Here you will find 19 potassium vacancies, each with its maximum shift of a host atom, defect formation energy, outward shift of the neighbours and maximum gap near the Fermi level. None of these values are measured. They come from r2SCAN calculations run in VASP.

```
crystal   crystal structure                                      defect  max. shift of a host atom (Å)  defect formation energy (eV)  mean outward shift of neighbours (Å)  max. gap near the Fermi level (eV)
KTaO3      cubic perovskite                 K vacancy, cell of 39 atoms                            0.0                           4.9                                  0.03                                 2.7
KNiPS4             P4_2/mnm                 K vacancy, cell of 27 atoms                            0.0                           3.5                                  0.00                                 1.1
KSnAs                P6_3mc                 K vacancy, cell of 23 atoms                            0.1                           1.9                                  0.00                                 0.7
KNiF3      cubic perovskite                 K vacancy, cell of 39 atoms                            0.1                           5.5                                  0.07                                 3.0
KMgF3      cubic perovskite                 K vacancy, cell of 39 atoms                            0.1                           7.3                                  0.07                                 8.3
KZn4As3              P4/mmm                 K vacancy, cell of 31 atoms                            0.1                           2.2                                 -0.01                                 0.4
K3NbO8                I-42m  K vacancy (12-fold site), cell of 23 atoms                            0.1                           4.6                                  0.05                                 3.1
KMgBi                P4/nmm                 K vacancy, cell of 23 atoms                            0.1                           1.9                                 -0.02                                 1.0
K2Te           antifluorite                 K vacancy, cell of 23 atoms                            0.1                           3.0                                  0.11                                 2.5
K2GeF6                P-3m1                 K vacancy, cell of 26 atoms                            0.1                           7.9                                  0.04                                 7.2
K2PdCl4              P4/mmm                 K vacancy, cell of 27 atoms                            0.2                           5.0                                  0.06                                 1.7
K2TaNbO6              Fm-3m                 K vacancy, cell of 39 atoms                            0.2                           4.8                                  0.02                                 2.5
K2PO3F                 Pnma   K vacancy (8-fold site), cell of 27 atoms                            0.2                           5.2                                  0.08                                 5.4
KH                rock salt                 K vacancy, cell of 31 atoms                            0.2                           3.5                                  0.19                                 3.9
KBr               CsCl type                 K vacancy, cell of 31 atoms                            0.2                           4.5                                  0.11                                 4.8
KCSN                   Pbcm                 K vacancy, cell of 31 atoms                            0.3                           4.4                                  0.23                                 4.3
CsK3IBr3              Pm-3m                 K vacancy, cell of 31 atoms                            0.3                           4.9                                  0.18                                 4.8
K4Br2O               I4/mmm  K vacancy (14-fold site), cell of 34 atoms                            0.3                           2.1                                  0.14                                 1.6
K6Si2O7              P2_1/c   K vacancy (site 2 of 3), cell of 29 atoms                            0.4                           3.6                                  0.16                                 4.3
```

As a rule, the defect formation energy is higher where the maximum gap near the Fermi level is larger. This is a tendency, not a strict law. The K vacancy in K6Si2O7 and the K vacancy in K2PdCl4 go against this tendency. The K vacancy in K6Si2O7 has the larger maximum gap near the Fermi level of the two (4.3 eV against 1.7 eV), yet its defect formation energy (3.6 eV) is lower than that of the K vacancy in K2PdCl4 (5.0 eV). Of the crystals listed, the K vacancy in KMgF3 has the largest maximum gap near the Fermi level (8.3 eV) and the K vacancy in KZn4As3 the smallest (0.4 eV). If you separate the 4 crystals that contain fluorine from the others, their mean maximum gap near the Fermi level is 6.0 eV, against 2.6 eV for the remainder. Each defect is neutral. Its energy is for atoms taken from or returned to the pure elements.